# Table of band gaps for crystals of space group I-42d

The table lists the band gaps of 6 crystals of space group I-42d, as calculated with QSGW in VASP. The geometries used here come from a relaxation carried out beforehand with r2SCAN. The mean atomic mass follows from the chemical formula alone and is not a result of the calculations.

| crystal | mean atomic mass (u) | band gap (eV) |
|---|---|---|
| LiYS2 | 40.0 | 5.2 |
| LiAlS2 | 24.5 | 5.7 |
| SiSe2 | 62.0 | 4.1 |
| LiInS2 | 46.5 | 4.2 |
| LiGaS2 | 35.2 | 5.4 |
| SiS2 | 30.7 | 5.0 |

- The mean atomic mass broadly runs against the band gap: where the band gap is larger, the mean atomic mass is mostly lower.
- An exception is found in LiYS2 and SiS2: although the band gap of LiYS2 is larger (5.2 eV against 5.0 eV), its mean atomic mass is higher than that of SiS2 (40.0 u against 30.7 u).
- The band gap is largest for LiAlS2, at 5.7 eV, and smallest for SiSe2, at 4.1 eV.